### Band gap, formation energy and mean nearest-neighbour distance computed for a set of crystals of space group I4/mmm that contain chlorine

The band gap, formation energy and mean nearest-neighbour distance given here for 7 crystals of space group I4/mmm that contain chlorine are results of PBE calculations run in Quantum ESPRESSO.

| crystal | band gap (eV) | formation energy (eV/atom) | mean nearest-neighbour distance (Å) |
|---|---|---|---|
| Li3AuCl4 | 0.000 | -1.328 | 2.5787 |
| Li5Br4Cl | 5.051 | -1.662 | 2.6435 |
| Cs2HgPdCl6 | 1.249 | -1.214 | 2.6468 |
| K3Cd2Cl7 | 2.460 | -1.547 | 2.7770 |
| Na5Br4Cl | 4.157 | -1.687 | 2.9367 |
| K5Br4Cl | 4.397 | -1.869 | 3.2686 |
| CsRb3Br2Cl2 | 4.454 | -1.917 | 3.4475 |

As a tendency, the mean nearest-neighbour distance and the formation energy move in opposite directions. Compared with Li3AuCl4, Cs2HgPdCl6 goes against the tendency. Its mean nearest-neighbour distance is larger (2.6468 Å against 2.5787 Å), but its formation energy is higher (-1.214 eV/atom against -1.328 eV/atom). The values of mean nearest-neighbour distance span from 3.4475 Å for CsRb3Br2Cl2 down to 2.5787 Å for Li3AuCl4.